Computed mean nearest-neighbour distance, density and formation energy for crystals of four elements

We calculated the mean nearest-neighbour distance, density and formation energy of 12 crystals of four elements with PBE, using VASP, and collect the results here.

```
crystal     structure  mean nearest-neighbour distance (Å)  density (g/cm³)  formation energy (eV/atom)
HfNb2CN2       I4/mmm                                 2.22            9.898                      -1.053
NiCuSnBi         P3m1                                 2.61            9.479                      -0.048
Al3NiPtRh        P4mm                                 2.57            8.991                      -0.878
WSi2GeO8           Pm                                 1.83            6.581                      -2.117
In2BSb2P         C2/m                                 2.42            5.816                       0.232
LiTiNiCu         P4mm                                 2.54            5.406                      -0.125
Ga6Sb3As2P       P31m                                 2.50            5.073                      -0.207
Zn2GeSnO6        Ima2                                 1.87            4.374                      -1.444
LiAgSiO3         Pmm2                                 1.78            4.045                      -1.837
MgCuSeS          P3m1                                 2.36            3.721                      -0.698
Zr2TiSnS8        C2/c                                 2.51            3.601                      -1.129
Rb3K3Cu2O2      P-4m2                                 2.95            2.659                      -0.403
```

There is a tendency for the formation energy and the mean nearest-neighbour distance to rise together, so a higher formation energy usually comes with a larger mean nearest-neighbour distance. One exception is In2BSb2P, with a formation energy of 0.232 eV/atom and a mean nearest-neighbour distance of 2.42 Å, compared with Al3NiPtRh, with a formation energy of -0.878 eV/atom and a mean nearest-neighbour distance of 2.57 Å. Its formation energy is higher, but its mean nearest-neighbour distance is smaller. In this table, Rb3K3Cu2O2 has the largest mean nearest-neighbour distance, at 2.95 Å, and LiAgSiO3 the smallest, at 1.78 Å.